## Summary of bulk modulus and elastic constant C11 across crystals that contain niobium

I've put the bulk modulus and elastic constant C11 of 11 crystals that contain niobium into the table below. The figures come from MACE-MPA-0 calculations run in MACE.

```
crystal    structure  bulk modulus (GPa)  C11 (GPa)
NbAl12          Im-3                  87        136
HfNbPb2O6       P4mm                 110        183
TaNb3          Pm-3n                 183        253
HfNbSiC          R3m                 160        269
TiNbSiC       P4/mmm                 190        296
TaNbCo4        F-43m                 240        331
HfNbAl4C5        R3m                 207        391
NbPt3       P6_3/mmc                 265        427
NbO            Pm-3m                 246        457
Zr5NbC3N3       P3m1                 259        473
ScNbIr6B       F-43m                 299        482
```

The bulk modulus is highest for ScNbIr6B, at 299 GPa, and lowest for NbAl12, at 87 GPa. In most cases a higher bulk modulus goes with a higher elastic constant C11, although there are exceptions.

Take TaNb3 and HfNbSiC, which do not fit: the bulk modulus of TaNb3 is higher (183 GPa, against 160 GPa for HfNbSiC), whilst its elastic constant C11 is lower (253 GPa, against 269 GPa). Split the table into the 3 crystals that contain hafnium and the rest, and the mean bulk modulus is 159 GPa in the first group and 221 GPa in the second.